This table gives calculated values of the mean nearest-neighbour distance and maximum atomic spin moment for 12 crystals that contain strontium. All values come from r2SCAN+rVV10 calculations run in the unnamed code.

```
crystal      structure  mean nearest-neighbour distance (Å)  max. spin moment of an atom (μB)
BaSrCu6O8         Immm                                2.014                              0.57
Sr2CuTeO6         I4/m                                2.067                              0.70
SrMnWO6           P312                                1.964                              2.64
Sr2TiFeO6       P4/mmm                                2.067                              3.08
Sr3Fe2CoO6      P4/mmm                                2.117                              3.23
Sr3MgFe2O6      P4/mmm                                2.138                              3.23
Sr3ZnFe2O6      P4/mmm                                2.138                              3.24
Sr2FeO3           Immm                                2.156                              3.47
SrLuFe2O5       P4/mmm                                2.079                              3.61
SrYFe2O5        P4/mmm                                2.089                              3.62
Sr3Fe2Br2O5     I4/mmm                                2.308                              3.65
SrLaFe2O5       P4/mmm                                2.117                              3.68
```

In most cases, the crystals whose mean nearest-neighbour distance is larger are also those whose maximum atomic spin moment is larger. One exception is Sr3MgFe2O6, whose mean nearest-neighbour distance of 2.138 Å is larger than the 2.079 Å of SrLuFe2O5, whilst its maximum atomic spin moment, 3.23 μB, is smaller than 3.61 μB. Among the crystals in the table, 9 contain iron. Their mean maximum atomic spin moment is 3.42 μB, compared with 1.30 μB for all others. The calculations say nothing about whether each of these crystals can be made. Some of them have so far existed only on paper.